Calculated volume per atom and density of crystals of space group P-3m1

The table holds volume per atom and density for 15 crystals of space group P-3m1. The values come from PBE calculations run in VASP 6.6.1. Mean atomic mass comes from the formula alone, not from the calculations.

```
crystal   mean atomic mass (u)  volume per atom (Å³)  density (g/cm³)
SnC2                     47.58                 20.56              3.8
MgTi2N2                  29.61                 14.56              3.4
LaYN2                    63.96                 16.79              6.3
SiGe5                    65.21                 23.30              4.6
Cd2Te3                  121.52                 29.81              6.8
Mg2Ge3N                  46.75                 16.92              4.6
Ge2Sb3                  102.11                 26.61              6.4
Zr2Zn2N                  65.44                 16.42              6.6
Ir2Ru                   161.84                 14.34             18.7
NaB4                     13.25                 10.68              2.1
Sc2TiTe3                 86.76                 24.62              5.9
InP2N3                   36.46                 11.47              5.3
Cd3Se2                   99.03                 33.60              4.9
Na2ZrO2                  33.84                 15.44              3.6
InSi2B3                  33.90                 15.29              3.7
```

Density ranges from 2.1 g/cm³ for NaB4 to 18.7 g/cm³ for Ir2Ru. Mean atomic mass and density tend to rise together in this table. The tendency fails for Cd3Se2 and LaYN2. Although Cd3Se2 has the higher mean atomic mass (99.03 u against 63.96 u), its density is lower (4.9 g/cm³ against 6.3 g/cm³). Although the atoms of Cd3Se2 are heavier, it is less dense than LaYN2, since each atom occupies more volume, 33.60 Å³ against 16.79 Å³.